Debye temperature, maximum zone-centre phonon frequency without LO shift and elastic constant C13 of crystals of space group R3m

Calculations with PET-OMat-S, run in UPET, supply the Debye temperature, maximum zone-centre phonon frequency without LO shift and elastic constant C13 of the 9 crystals of space group R3m in the table.

\begin{tabular}{lrrr}
\hline
crystal & elastic Debye temperature (K) & max. phonon at Γ, no LO shift (cm⁻¹) & C13 (GPa) \\
\hline
LiGaTe2 & 162.5 & 374.38 & 10.9 \\
Ga5Sb4As & 254.7 & 237.93 & 21.0 \\
Cd6HgTe7 & 149.9 & 145.52 & 21.6 \\
Al2Ga3As4P & 357.5 & 421.95 & 30.6 \\
Si4Ge5Pb & 302.2 & 385.85 & 41.0 \\
GdYPt2Bi2 & 214.3 & 163.80 & 55.3 \\
TiSi4C5 & 894.1 & 875.61 & 73.1 \\
ScAl2GaN4 & 827.4 & 737.75 & 79.1 \\
HfTiNb2C4 & 657.4 & 673.84 & 159.6 \\
\hline
\end{tabular}

The elastic constant C13 ranges from 10.9 GPa for LiGaTe2 to 159.6 GPa for HfTiNb2C4. As a rule, the crystals with the higher Debye temperature also show the higher elastic constant C13. One exception involves Al2Ga3As4P and GdYPt2Bi2. Although Al2Ga3As4P has the higher Debye temperature, with 357.5 K against 214.3 K, its elastic constant C13 of 30.6 GPa is lower than that of GdYPt2Bi2, 55.3 GPa.